Crystals that contain zinc compared by density, shear modulus, longitudinal speed of sound and volume per atom

For 13 crystals that contain zinc, the density, shear modulus, longitudinal speed of sound and volume per atom given here were calculated with r2SCAN, using the unnamed code.

```
crystal	structure	density (g/cm³)	shear modulus (GPa)	longitudinal speed of sound (km/s)	volume per atom (Å³)
ZnCd3Te2Se2	Cmm2	5.60	17	3.543	30.2
ZnCd3SeS3	Amm2	4.86	19	4.237	24.7
La4MgZn3	Im-3m	5.86	25	3.629	27.5
ZnO	P6_3mc	5.73	41	5.989	11.8
Li2ZnAl	F-43m	3.00	42	5.925	14.7
ZnSnP2	I-42d	4.52	44	5.401	22.6
Li2Zn2AsP	P-4m2	4.25	52	5.620	16.3
ZnCdSnO4	Pmma	6.67	54	5.798	12.8
ZnCdO2	R-3m	7.70	54	5.588	11.3
Zn3Si2GeP6	C2	3.68	58	6.750	19.2
ZnCdO2	P4/mmm	7.53	60	5.712	11.6
ZnAlInO4	Imma	5.82	83	7.013	11.1
ZnFe2Co4Si	P4/mmm	8.30	110	6.569	11.0
```

The shear modulus ranges from 17 GPa for ZnCd3Te2Se2 to 110 GPa for ZnFe2Co4Si. Crystals with a larger volume per atom tend, on the whole, to have a lower shear modulus. An exception is Zn3Si2GeP6 compared with ZnO: its volume per atom is larger, 19.2 Å³ against 11.8 Å³, yet its shear modulus, 58 GPa, is higher than the 41 GPa of ZnO. These results do not indicate whether every crystal listed can be prepared. Some of them have not been made and exist only in calculations.